### Crystals of space group Cmm2: formation energy and effective electron mass

So we have 9 crystals of space group Cmm2. For each, the table shows the formation energy and effective electron mass, calculated with LDA. The code was VASP 6.6.1.

| crystal | formation energy (eV/atom) | electron mass (mₑ) |
|---|---|---|
| Y3Al5N8 | -1.5551 | 0.4 |
| Sc2ZnSe2S2 | -1.2811 | 0.4 |
| ZnAl2Se2S2 | -0.9464 | 0.3 |
| HfGeSn2O8 | -2.4936 | 0.3 |
| SiGeSn2O8 | -2.2707 | 0.3 |
| Y3In5N8 | -0.8147 | 0.2 |
| ZnGa2Se2S2 | -0.7073 | 0.2 |
| ZnIn2Se2S2 | -0.6315 | 0.1 |
| ZnCd3Te2Se2 | -0.4443 | 0.1 |

The formation energy runs from -2.4936 eV/atom for HfGeSn2O8 up to -0.4443 eV/atom for ZnCd3Te2Se2. Now compare the effective electron mass with the formation energy. A larger effective electron mass mostly comes with a lower formation energy. Here's an exception. The effective electron mass of Sc2ZnSe2S2, 0.4 mₑ, is larger than the 0.3 mₑ of HfGeSn2O8. Even so, the formation energy of Sc2ZnSe2S2 is higher: -1.2811 eV/atom, where HfGeSn2O8 has -2.4936 eV/atom.